For 12 crystals of space group P-3m1, the minimum optical phonon frequency and maximum zone-centre phonon frequency without LO shift were calculated with MACE-MPA-0 in MACE 0.3.16 and are given in the table.

```
crystal      min. optical phonon at Γ (cm⁻¹)  max. phonon at Γ, no LO shift (cm⁻¹)
ZnSnPb4Te6                            -29.79                                138.12
Mn6Fe3Si2Ge                            85.67                                328.71
Mg2PbS3                                61.45                                347.25
LaY2N3                                 53.04                                512.26
ZrNbC2                                -85.13                                536.45
NbV2O6                                 98.14                                561.95
Ca2Li2Mg2O5                           120.40                                571.97
Y2GaInO6                             -179.65                                618.79
YNbBe2Si2                             154.78                                620.71
TaAlN2                                133.80                                651.52
LiAgB2C2                              -78.95                                683.98
Li2ScInO4                            -132.32                                856.41
```

The highest minimum optical phonon frequency in the table belongs to YNbBe2Si2, at 154.78 cm⁻¹, and the lowest to Y2GaInO6, at -179.65 cm⁻¹. In this set, the maximum zone-centre phonon frequency without LO shift does not follow the minimum optical phonon frequency in any clear way.

Any negative entry in the phonon table represents an imaginary frequency. This signals that the structure is not stable in the form considered.